**Table of calculated density of states near the Fermi level and elastic constant C12 for crystals of three elements**

For 19 crystals of three elements, the density of states near the Fermi level and elastic constant C12 were calculated with PBEsol. The calculations were performed with VASP, and the results are collected in the table. Mean atomic masses were obtained from the chemical formulas rather than from the calculations.

```
crystal	structure	DOS within 0.2 eV of the Fermi level (states/eV per atom)	C12 (GPa)	mean atomic mass (u)
Mg3GaAs	Pm-3m	0.6	17.43	43.51
Na2AlIn	F-43m	0.2	22.37	46.95
GaInBi2	P3m1	0.1	29.41	150.63
MgPt2W	P4/mmm	0.5	49.59	149.58
InNiSb	half-Heusler	0.4	65.40	98.42
LuNi2Ge2	I4/mmm	0.6	77.66	87.52
Ti3AuC	Pm-3m	0.5	80.81	70.52
Zn3BN3	P4/mmm	0.1	82.74	35.57
ScNi2Ge2	I4/mmm	0.8	84.94	61.52
YCdPt	I4mm	0.4	93.33	132.13
CaRu2As2	I4/mmm	0.3	94.44	78.41
InCu2Au	P4/mmm	0.3	97.59	109.72
Cu2SeS	P-6m2	0.7	104.01	59.53
SrRu2P2	I4/mmm	0.3	104.33	70.34
GaIn3N4	Pm-3m	0.2	132.08	58.78
Ti3AlN4	Pm-3m	0.4	155.78	28.33
V2WMo	Heusler	0.7	176.57	95.42
LaB2C2	P4/mbm	0.2	179.05	36.91
AlOs2Mo	Heusler	0.6	240.82	125.85
```

With 240.82 GPa, AlOs2Mo has the highest elastic constant C12 of all crystals in the table, whereas the elastic constant C12 of Mg3GaAs is lowest, at 17.43 GPa. Within this set, the mean atomic masses and elastic constants C12 show no evident correlation.